The maximum shift of a host atom and defect formation energy of 13 selenium vacancies were computed with PBE+D3(BJ). VASP was used for all runs, and the table shows the results.

```
crystal      crystal structure                                               defect  max. shift of a host atom (Å)  defect formation energy (eV)
WMo3Se8                   Pmm2           Se vacancy (site 1 of 4), cell of 23 atoms                          0.056                          3.17
WSeS                        Pm           Se vacancy (site 4 of 4), cell of 23 atoms                          0.104                          2.95
WMoSe3S                   P3m1           Se vacancy (site 1 of 3), cell of 23 atoms                          0.044                          3.09
WMo3Se3S5                 P3m1           Se vacancy (site 2 of 3), cell of 35 atoms                          0.034                          2.76
InSb3Se6                   R3m           Se vacancy (site 6 of 6), cell of 29 atoms                          0.369                          1.80
ZrHfSe2S2                 P3m1          Se vacancy (next to 3 Zr), cell of 23 atoms                          0.056                          3.45
TiSnSe4                  P-3m1          Se vacancy (next to 3 Ti), cell of 23 atoms                          0.297                          2.56
Nb4TeSe7                  P3m1           Se vacancy (site 2 of 7), cell of 35 atoms                          0.546                          2.68
NbW2MoSe8                 Pmm2  Se vacancy (next to 2 Nb and 1 W), cell of 23 atoms                          0.147                          2.71
BiSb3Te3Se3                R3m          Se vacancy (next to 6 Sb), cell of 29 atoms                          0.287                          2.05
GeSnSe4                  P-3m1          Se vacancy (next to 3 Sn), cell of 23 atoms                          0.531                          1.25
Sb2Se3                    Pnma           Se vacancy (2-fold site), cell of 39 atoms                          0.224                          1.24
Pt3TeSe5                  P3m1           Se vacancy (site 1 of 5), cell of 35 atoms                          0.128                          1.99
```

The maximum shift of a host atom and the defect formation energy tend to move in opposite directions. A larger maximum shift of a host atom usually comes with a lower defect formation energy. An exception to the trend: the Se vacancy in Nb4TeSe7 has a larger maximum shift of a host atom than the Se vacancy in Sb2Se3 (0.546 Å against 0.224 Å), but a higher defect formation energy (2.68 eV against 1.24 eV). The Se vacancy in WMo3Se8 and the Se vacancy in WMo3Se3S5 also break the trend. The Se vacancy in WMo3Se8 has the larger maximum shift of a host atom (0.056 Å against 0.034 Å), but its defect formation energy is higher (3.17 eV against 2.76 eV). At the top of the range in defect formation energy is the Se vacancy in ZrHfSe2S2, with 3.45 eV. At the bottom is the Se vacancy in Sb2Se3, with 1.24 eV. Of the crystals in the table, 3 contain antimony. They average 1.70 eV in defect formation energy. The remaining crystals average 2.66 eV. The defect energies are for neutral defects. Atoms are exchanged with the pure elements.